### Calculated minimum direct gap, mean nearest-neighbour distance and surface energy of films that contain sulfur

Each row of the table is one of 10 films that contain sulfur. The columns give the minimum direct gap, mean nearest-neighbour distance and surface energy from PBE calculations. GPAW 26.7.0 was used for all of them.

| crystal | crystal structure | film | minimum direct gap (eV) | mean nearest-neighbour distance (Å) | surface energy (J/m²) |
|---|---|---|---|---|---|
| SiS2(110) | I-42d | 7.6 Å | 2.4 | 2.08 | 0.56 |
| Zn3Se2S(10-10) | P6_3mc | 6.9 Å | 1.9 | 2.36 | 0.29 |
| Zn2CdSe2S(010) | Cm | 4.1 Å | 2.3 | 2.36 | 0.24 |
| In2S3(10-11) | R-3c | 5.5 Å | 1.4 | 2.47 | 0.27 |
| Cd4SeS3(010) | Cm | 8.5 Å | 1.7 | 2.52 | 0.28 |
| ZnPbSeS(10-10) | P6_3mc | 10.2 Å | 1.4 | 2.52 | 0.14 |
| BaAg2SnS4(001) | I222 | 4.2 Å | 1.9 | 2.52 | 0.24 |
| SnS2(001) | Fd-3m | 13.2 Å | 0.8 | 2.56 | 0.30 |
| BaSeS(010) | Cc | 7.4 Å | 1.1 | 2.58 | 0.54 |
| BiSbTe2S(010) | C2/m | 8.4 Å | 1.0 | 2.68 | 0.18 |

Of all crystals in the table, SiS2(110) has the largest minimum direct gap, at 2.4 eV. The smallest minimum direct gap belongs to SnS2(001), at 0.8 eV. Crystals with a larger mean nearest-neighbour distance mostly have a smaller minimum direct gap. This is a tendency, not a strict rule. An exception appears with BaAg2SnS4(001) and In2S3(10-11). Of the two, BaAg2SnS4(001) has the larger mean nearest-neighbour distance: 2.52 Å versus 2.47 Å. Its minimum direct gap, however, is larger: 1.9 eV versus 1.4 eV.